# Calculated mean nearest-neighbour distance and surface energy for films that contain molybdenum

The table gives mean nearest-neighbour distance and surface energy for 7 films that contain molybdenum, calculated with EAM in LAMMPS.

\begin{tabular}{lrrrr}
\hline
crystal & crystal structure & film & mean nearest-neighbour distance (Å) & surface energy (J/m²) \\
\hline
TiMo(010) & Cmmm & 21.0 Å & 2.7642 & 1.757 \\
Ta2WMo3(010) & Amm2 & 6.9 Å & 2.7348 & 2.204 \\
TaWMo(010) & Fmm2 & 9.2 Å & 2.7360 & 2.252 \\
CoMo2(101) & I4/mcm & 5.5 Å & 2.4980 & 2.261 \\
TaMo4(110) & I4/m & 14.9 Å & 2.7268 & 2.441 \\
W3Mo(010) & Immm & 9.0 Å & 2.7168 & 2.457 \\
W2Mo5(100) & C2/m & 14.0 Å & 2.6871 & 3.169 \\
\hline
\end{tabular}

Mean nearest-neighbour distance ranges from 2.4980 Å for CoMo2(101) to 2.7642 Å for TiMo(010). Where the surface energy is higher, the mean nearest-neighbour distance is mostly smaller. The tendency fails for W3Mo(010) and CoMo2(101): surface energy 2.457 J/m² against 2.261 J/m², mean nearest-neighbour distance 2.7168 Å against 2.4980 Å. The crystal with the higher surface energy, W3Mo(010), has the larger mean nearest-neighbour distance.